## Density of states near the Fermi level and work function for films that contain lead

This table lists density of states near the Fermi level and work function for 18 films that contain lead. All values were calculated with r2SCAN in the unnamed plane-wave code. The input structures had been relaxed with PBE.

| crystal | crystal structure | film | DOS within 0.2 eV of the Fermi level (states/eV per atom) | work function (eV) |
|---|---|---|---|---|
| BaAu2PbO4(010) | C2/m | 5.7 Å | 0.487 | 4.789 |
| NiPb3P4(100) | I-42m | 14.8 Å | 0.304 | 4.321 |
| Si3Ge4SnPbC(010) | Cm | 7.8 Å | 0.254 | 4.347 |
| Na2Au2GePb(010) | Cm | 9.3 Å | 0.313 | 3.709 |
| SiGe2Pb(010) | Cm | 6.3 Å | 0.295 | 4.288 |
| Mn4Al2PbSb(100) | – | 10 Å, Pb at the surface | 0.604 | 4.199 |
| Ge2PbC(11-20) | P-6m2 | 9.8 Å | 0.237 | 4.058 |
| Cu2Au2Sn3Pb(010) | – | 11 Å, Pb at the surface | 0.509 | 4.178 |
| Sr4PdPb(100) | Pmn2_1 | 10.7 Å | 0.596 | 2.578 |
| ZnPb(110) | CsCl type | 12.9 Å | 0.508 | 3.883 |
| GaHg2PtPb2(11-20) | R-3m | 4.7 Å | 0.516 | 3.902 |
| SrNb2PbO6(100) | I-42m | 11.5 Å | 0.302 | 3.111 |
| GePb2(100) | I-4m2 | 4.7 Å | 0.661 | 3.961 |
| Ru4Si2GePb(100) | – | 10 Å, Pb at the surface | 0.750 | 4.108 |
| ZnCu2PbS4(100) | I-4 | 13.9 Å | 0.634 | 5.594 |
| GePb3C2(11-20) | P3m1 | 6.0 Å | 0.238 | 3.656 |
| Ge2SnPb3C2(11-20) | P3m1 | 10.3 Å | 0.275 | 4.402 |
| K2SiPbTe4(010) | C2/m | 10.5 Å | 0.345 | 4.067 |

The densities of states near the Fermi level and the work functions in this table are not clearly related. The work function ranges from 2.578 eV for Sr4PdPb(100) to 5.594 eV for ZnCu2PbS4(100). Mn4Al2PbSb(100) and Sr4PdPb(100) share almost the same density of states near the Fermi level: 0.604 states/eV per atom against 0.596 states/eV per atom. Their work function differs clearly: 4.199 eV against 2.578 eV.